**Results for crystals that contain cadmium: volume per atom and minimum direct gap**

The values in this table were calculated, not taken from elsewhere: volume per atom and minimum direct gap for 8 crystals that contain cadmium, from r2SCAN+D3(BJ) runs in VASP.

```json
[
  {"crystal": "RbCdCl3 (cubic perovskite)", "volume per atom (Å³)": 28.0, "minimum direct gap (eV)": 3.256},
  {"crystal": "CdHgS2 (P3m1)", "volume per atom (Å³)": 25.5, "minimum direct gap (eV)": 0.585},
  {"crystal": "ZnCdSe2 (P3m1)", "volume per atom (Å³)": 25.3, "minimum direct gap (eV)": 1.255},
  {"crystal": "CdPSe3 (R-3)", "volume per atom (Å³)": 24.7, "minimum direct gap (eV)": 1.974},
  {"crystal": "CdCl2 (R-3m)", "volume per atom (Å³)": 24.7, "minimum direct gap (eV)": 4.317},
  {"crystal": "CdSe (NiAs type)", "volume per atom (Å³)": 22.9, "minimum direct gap (eV)": 0.622},
  {"crystal": "CdZnS2 (P3m1)", "volume per atom (Å³)": 22.1, "minimum direct gap (eV)": 1.913},
  {"crystal": "CdS (rock salt)", "volume per atom (Å³)": 20.0, "minimum direct gap (eV)": 2.443}
]
```

I could not see any clear link between the minimum direct gap and the volume per atom in these results. The smallest minimum direct gap belonged to CdHgS2 (0.585 eV) and the largest minimum direct gap to CdCl2 (4.317 eV). I split the table into the 3 crystals that contain selenium and the remainder. The mean minimum direct gap was 1.284 eV for the first group and 2.503 eV for the second.